Calculated density of states near the Fermi level and distance to the site's neighbours for point defects in crystals that contain lithium

The density of states near the Fermi level and distance to the site's neighbours below were calculated for 14 point defects in crystals that contain lithium with PBEsol, using VASP.

```
crystal     crystal structure                                         defect  DOS within 0.4 eV of the Fermi level (states/eV per atom)  mean distance to neighbours (Å)
Ba2LiOsO6               Fm-3m                                        16.7% S                                                      0.540                            2.303
Li9Al4                   C2/m                     Ga-doped, cell of 26 atoms                                                      0.260                            2.904
Li3Mg3Ag2                Amm2                                       8.33% Au                                                      0.351                            2.869
Li6AlCu                 P-6m2                                       5.56% Ag                                                      0.366                            2.773
Li4Fe4As3P               Amm2                                       12.5% Au                                                      0.577                            2.779
LiGe                 I4_1/amd                                       16.7% Si                                                      0.215                            2.745
LiAl                     R-3m  25% Mg, +2% biaxial strain in the (111) plane                                                      0.323                            2.829
LiInO                  P4/mmm                     Pb-doped, cell of 24 atoms                                                      0.157                            2.357
LiGaPdCl6               P-31c                     Co-doped, cell of 36 atoms                                                      0.524                            2.256
Sr4LiMg                  I422                     In-doped, cell of 24 atoms                                                      1.130                            3.529
Li2AlAg                 F-43m                     Pb-doped, cell of 32 atoms                                                      0.325                            2.820
Li                       R-3m                     Au-doped, cell of 48 atoms                                                      0.459                            2.847
Li2GaPTe               P4/mmm                     Se-doped, cell of 25 atoms                                                      0.227                            2.619
Li2GaAu                 F-43m                     Al-doped, cell of 32 atoms                                                      0.302                            2.664
```

The distance to the site's neighbours says little about the density of states near the Fermi level in this set of crystals. The distance to the site's neighbours averages 2.513 Å among the 3 crystals that contain gallium and 2.796 Å among the rest. Of all entries, In-doped Sr4LiMg has the largest distance to the site's neighbours (3.529 Å) and Co-doped LiGaPdCl6 the smallest distance to the site's neighbours (2.256 Å).